### A computational survey of electron affinity, minimum direct gap, surface energy and ionisation energy in films with (10-10) faces

We report the electron affinity, minimum direct gap, surface energy and ionisation energy of 17 films with (10-10) faces. All values were obtained from r2SCAN calculations performed with GPAW.

| crystal | crystal structure | film | electron affinity (eV) | minimum direct gap (eV) | surface energy (J/m²) | ionisation energy (eV) |
|---|---|---|---|---|---|---|
| KAlMo2O8(10-10) | P-3m1 | 9.7 Å | 5.96 | 0.782 | 2.2 | 6.617 |
| Mg4PBr5(10-10) | P-62m | 20.4 Å | 2.90 | 2.965 | 0.1 | 5.673 |
| HgTe(10-10) | wurtzite | 15.9 Å | 4.61 | 0.486 | 0.1 | 5.097 |
| MgTe(10-10) | P6_422 | 6.5 Å | 3.16 | 2.782 | 0.4 | 5.570 |
| MgS(10-10) | wurtzite | 13.9 Å | 2.72 | 3.868 | 0.6 | 6.564 |
| CdS(10-10) | wurtzite | 10.7 Å | 4.35 | 1.832 | 0.4 | 6.181 |
| AlGaInAs3(10-10) | P6_3mc | 7.1 Å | 3.88 | 1.268 | 0.6 | 5.144 |
| Cs3BrCl2(10-10) | P-3m1 | 8.6 Å | 1.18 | 4.249 | 0.3 | 5.368 |
| Cs2MgCdBr6(10-10) | P-3m1 | 6.6 Å | 1.89 | 4.186 | 0.1 | 6.076 |
| HgSe(10-10) | P3_121 | 9.8 Å | 4.54 | 1.564 | 0.3 | 6.069 |
| InP(10-10) | wurtzite | 10.8 Å | 4.00 | 1.358 | 0.6 | 5.359 |
| KAgBr2(10-10) | P-3m1 | 11.0 Å | 2.97 | 2.771 | 0.2 | 5.667 |
| CsCdBr3(10-10) | P6_3/mmc | 6.6 Å | 2.15 | 3.897 | 0.1 | 6.050 |
| BP(10-10) | wurtzite | 11.0 Å | 4.43 | 1.717 | 1.6 | 5.164 |
| ZrSiC2(10-10) | P6_3mc | 5.7 Å | 2.78 | 0.542 | 1.4 | 2.934 |
| AlInO3(10-10) | P6_3/mmc | 8.5 Å | 3.95 | 2.083 | 1.1 | 5.887 |
| ZnS(10-10) | wurtzite | 13.1 Å | 3.43 | 2.787 | 0.5 | 6.219 |

The minimum direct gap generally runs counter to the electron affinity, being smaller in crystals whose electron affinity is larger. One departure from the trend concerns CdS(10-10) and ZrSiC2(10-10): the electron affinity of CdS(10-10) is larger (4.35 eV versus 2.78 eV), yet its minimum direct gap (1.832 eV) is larger than that of ZrSiC2(10-10) (0.542 eV). Likewise, BP(10-10) does not follow the trend when compared with AlGaInAs3(10-10): its electron affinity is larger (4.43 eV against 3.88 eV), whereas its minimum direct gap, at 1.717 eV, is larger than the 1.268 eV of AlGaInAs3(10-10).